## Calculated values of minimum optical phonon frequency and electron mean free path at 300 K across crystals that contain silicon

This table collects the calculated minimum optical phonon frequency and electron mean free path at 300 K of 13 crystals that contain silicon. The unnamed code serves for all calculations, which use PBEsol.

| crystal | structure | min. optical phonon at Γ (cm⁻¹) | electron mean free path at 300 K (nm) |
|---|---|---|---|
| ZrSi2 | Fddd | 169.5 | 10.5 |
| Ti2TaSi4Ge2 | C222 | 112.9 | 13.9 |
| PdPtSiGe | Pmn2_1 | 67.3 | 8.1 |
| WMoSiGe | Pmm2 | 98.5 | 11.9 |
| ZrTiSi | P-62m | 163.3 | 6.7 |
| ZrRu2Si2 | I4/mmm | 104.6 | 5.8 |
| ZrTiTaSi6 | P2 | 113.0 | 14.4 |
| W2SiGe | P-6m2 | 145.1 | 14.9 |
| SrSi2 | I4_1/amd | 126.1 | 8.6 |
| Sc2AlSi2 | Immm | 158.0 | 8.1 |
| ZrHfTi2Si4 | Pm | 136.1 | 15.3 |
| LaRhSi3 | I4mm | 129.8 | 6.8 |
| NiPtSi2 | Pmc2_1 | 79.2 | 10.7 |

Across the table, the electron mean free path at 300 K gives no clear indication of the minimum optical phonon frequency. With 15.3 nm, ZrHfTi2Si4 reaches the longest electron mean free path at 300 K of the set. ZrRu2Si2 marks the other end with 5.8 nm.

The results do not establish that every crystal here can be made, and some are known only from calculations.